### Calculated volume per atom and density across crystals that contain gold

Below are calculated volume per atom and density for 10 crystals that contain gold. The calculations used PET-OMat-S and ran in UPET 0.3.1.

```json
[
  {"crystal": "CoAuAs2S2 (P2_1)", "volume per atom (Å³)": 17.240, "density (g/cm³)": 7.5},
  {"crystal": "LiAu2H6 (P321)", "volume per atom (Å³)": 9.428, "density (g/cm³)": 8.0},
  {"crystal": "Al4AuPt (Cccm)", "volume per atom (Å³)": 17.099, "density (g/cm³)": 8.1},
  {"crystal": "CuAu2Pd3Sn6 (P-3m1)", "volume per atom (Å³)": 21.387, "density (g/cm³)": 9.6},
  {"crystal": "In2CuAgAu (P3m1)", "volume per atom (Å³)": 20.192, "density (g/cm³)": 9.8},
  {"crystal": "CuAgAu2Sn2 (Immm)", "volume per atom (Å³)": 19.832, "density (g/cm³)": 11.2},
  {"crystal": "AuPd2 (CdI2 type)", "volume per atom (Å³)": 16.175, "density (g/cm³)": 14.0},
  {"crystal": "AgAu2Pt3 (Amm2)", "volume per atom (Å³)": 16.608, "density (g/cm³)": 18.1},
  {"crystal": "Au5W3 (Im-3m)", "volume per atom (Å³)": 17.160, "density (g/cm³)": 18.6},
  {"crystal": "AuIr (WC type)", "volume per atom (Å³)": 16.177, "density (g/cm³)": 20.0}
]
```

There is no obvious pattern between the density and the volume per atom in these data. To find the density, take the mean atomic mass in u. Divide it by the volume per atom in Å³. Then multiply by 1.6605. The answer is in g/cm³. The 3 crystals that contain copper have a mean volume per atom of 20.470 Å³. The others average 15.698 Å³. The volume per atom ranges from 9.428 Å³ for LiAu2H6 up to 21.387 Å³ for CuAu2Pd3Sn6. Similar density does not mean similar volume per atom. LiAu2H6 and Al4AuPt show this, with a density of 8.0 g/cm³ and 8.1 g/cm³ but a volume per atom of 9.428 Å³ and 17.099 Å³.